I computed mean nearest-neighbour distance, surface energy, band gap and ionisation energy for 16 films that contain scandium with PBEsol, using Quantum ESPRESSO. The results are in the table.

```
crystal,crystal structure,film,mean nearest-neighbour distance (Å),surface energy (J/m²),band gap (eV),ionisation energy (eV)
ScAsO4(110),I4_1/amd,9.5 Å,1.78,0.820,3.2,7.9
Sc2HfGeO7(010),Cm,8.8 Å,1.88,1.157,4.0,6.9
ScNbO4(001),P2/c,10.1 Å,1.92,1.307,3.1,6.8
ScTaO4(001),C2/m,13.0 Å,1.93,0.715,3.5,6.8
Sc2O3(100),C2/m,17.2 Å,2.05,1.200,3.5,6.0
LaScO3(001),Pnma,8.5 Å,2.11,1.233,3.6,5.7
Sc2SeSO(11-20),P6_3mc,5.3 Å,2.24,0.897,1.5,5.1
ScAuO2(10-10),P6_3/mmc,8.4 Å,2.03,0.814,1.9,5.1
ScAl5N6(010),C2/m,13.2 Å,1.98,3.569,0.9,4.7
ScAlGaN3(010),Imm2,6.5 Å,2.07,1.117,1.9,4.5
ScInN2(010),Pna2_1,7.0 Å,2.04,1.521,1.5,4.4
Sc3AlInN5(010),Cm,8.9 Å,2.13,1.133,1.5,4.1
Sc3InN4(100),I4/mmm,11.3 Å,2.20,1.165,1.2,4.0
ScGaN2(010),Pmc2_1,17.8 Å,1.98,1.764,1.8,3.9
Y2ScInN4(110),P4mm,7.1 Å,2.26,1.020,1.0,3.6
Sc2AlN3(100),Cmc2_1,5.3 Å,1.97,1.589,0.9,2.9
```

- Of all entries, ScAsO4(110) has the highest ionisation energy (7.9 eV) and Sc2AlN3(100) the lowest (2.9 eV).
- Crystals with a larger band gap mostly have a higher ionisation energy too.
- One exception: ScGaN2(010) has a larger band gap than ScAl5N6(010), 1.8 eV against 0.9 eV, but its ionisation energy is lower, 3.9 eV against 4.7 eV.